# Crystals that contain cadmium: mean nearest-neighbour distance, transverse speed of sound and elastic constant C11

The table below lists the mean nearest-neighbour distance, transverse speed of sound and elastic constant C11 of 17 crystals that contain cadmium. I calculated all values with PET-OMAD-S+D3(BJ) in UPET 0.3.1.

```
crystal       structure  mean nearest-neighbour distance (Å)  transverse speed of sound (km/s)  C11 (GPa)
CdTe           wurtzite                               2.7763                             1.435         62
InCd2AgSe4        I-42m                               2.5843                             1.512         68
CdSe        zinc blende                               2.6063                             1.528         66
Cd3Te2S            P3m1                               2.6354                             1.559         73
Mg2ZnCdTe4         P3m1                               2.6958                             1.610         61
InCd2CuSe4        I-42m                               2.4563                             1.673         72
MgCdHgS3           P3m1                               2.4628                             1.677         88
CdS            wurtzite                               2.4981                             1.735         86
CdS         zinc blende                               2.4992                             1.763         76
Mg2ZnCdSe4         P3m1                               2.5019                             1.778         76
ZnCdSe2            P3m1                               2.4659                             1.808         83
Zn2Cd2TeS3         P3m1                               2.4113                             1.872         81
Mg2Cd2TeS3          R3m                               2.4824                             1.901         77
CdZnS2             P3m1                               2.3508                             2.175         99
Mg2ZnCdS4          P3m1                               2.3852                             2.309         90
Mg4CdS5           I-4m2                               2.4288                             2.414         88
Be3CdSe3S           R3m                               2.2123                             2.710        125
```

Crystals with a higher elastic constant C11 mostly have a higher transverse speed of sound as well. Compare MgCdHgS3 with Mg2Cd2TeS3: with elastic constant C11 values of 88 GPa and 77 GPa, the elastic constant C11 of MgCdHgS3 is higher. Its transverse speed of sound, however, is lower, at 1.677 km/s against 1.901 km/s. InCd2AgSe4 and Mg2ZnCdTe4 likewise go against the trend. I get 68 GPa and 61 GPa for the elastic constant C11 of InCd2AgSe4 and Mg2ZnCdTe4, so InCd2AgSe4 has the higher elastic constant C11. Its transverse speed of sound, however, is lower: 1.512 km/s for InCd2AgSe4 and 1.610 km/s for Mg2ZnCdTe4. The transverse speed of sound ranges from 1.435 km/s for CdTe up to 2.710 km/s for Be3CdSe3S.